## Band gap on the k-point mesh, net spin moment per atom and volume per atom of crystals that contain nickel: calculated values

Using VASP 6.6.1 at the PBE+U level, the band gap on the k-point mesh, net spin moment per atom and volume per atom were worked out for 10 crystals that contain nickel, as the table shows. Zero stands for any gap under 0.1 eV.

```
crystal       structure  gap on the k-point mesh (eV)  net moment per atom (μB)  volume per atom (Å³)
Ni2Sn3O8             C2                           0.6                     0.000                 12.48
BaNi2Ge2O8          P-3                           1.9                     0.000                 16.62
CsNiSiO4           P31c                           1.6                     0.000                 17.04
YCo3Ni4O12         Im-3                           0.0                     0.100                  9.72
Ca2Ta3Ni2O10       Fmm2                           0.0                     0.120                 12.58
MnZnNiO4         P4_322                           1.3                     0.143                 10.74
LiNi2PbF9          C2/c                           0.1                     0.231                 12.47
LiNiCuO2           Pnma                           0.0                     0.400                 10.49
LaCo4Ni3O12        Im-3                           0.0                     0.550                  9.84
GdNi9Sn2         P4/mbm                           0.0                     0.566                 13.69
```

Where the net spin moment per atom was larger, the band gap on the k-point mesh was usually smaller. One exception was LiNi2PbF9 compared with YCo3Ni4O12. Its net spin moment per atom was larger, at 0.231 μB versus 0.100 μB, but its band gap on the k-point mesh, at 0.1 eV, was larger than the 0.0 eV of YCo3Ni4O12.